Each of the 8 films that contain iron in the table has its work function, net spin moment per atom and density of states near the Fermi level listed, as calculated with revPBE in GPAW 26.7.0. Before these calculations, the structures were relaxed with PBE.

| crystal | crystal structure | film | work function (eV) | net moment per atom (μB) | DOS within 0.2 eV of the Fermi level (states/eV per atom) |
|---|---|---|---|---|---|
| FeCoNi(001) | – | 12 Å, Fe at the surface | 4.9 | 1.70 | 0.903 |
| FeCo2Ni2Pd(001) | – | 12 Å, Pd at the surface | 4.8 | 1.32 | 1.028 |
| FeCuSeO(11-20) | P3m1 | 3.5 Å | 4.7 | 0.93 | 0.888 |
| Fe2Ni(001) | I4/mmm | 22.2 Å | 4.5 | 1.95 | 0.855 |
| FeRh2Sb(100) | I4/mmm | 8.1 Å | 4.3 | 0.93 | 0.781 |
| Na2Fe2SnAs(100) | – | 8 Å, Sn at the surface | 3.4 | 0.63 | 0.862 |
| Na2GaFe2As(100) | – | 8 Å, Ga at the surface | 3.2 | 0.73 | 0.692 |
| NaFeAs(100) | – | 8 Å, As at the surface | 3.1 | 0.42 | 0.484 |

- No crystal here exceeds the net spin moment per atom of Fe2Ni(001), which is 1.95 μB, and none falls below that of NaFeAs(100), which is 0.42 μB.
- There is a tendency for the net spin moment per atom to be larger in crystals whose work function is larger.
- Compare FeCo2Ni2Pd(001) with Fe2Ni(001). With 4.8 eV, FeCo2Ni2Pd(001) has a larger work function than Fe2Ni(001) (4.5 eV), and still its net spin moment per atom of 1.32 μB is smaller than that of Fe2Ni(001), which is 1.95 μB.
- Of the crystals in the table, 3 contain nickel. Their mean net spin moment per atom is 1.66 μB, and that of the others is 0.73 μB.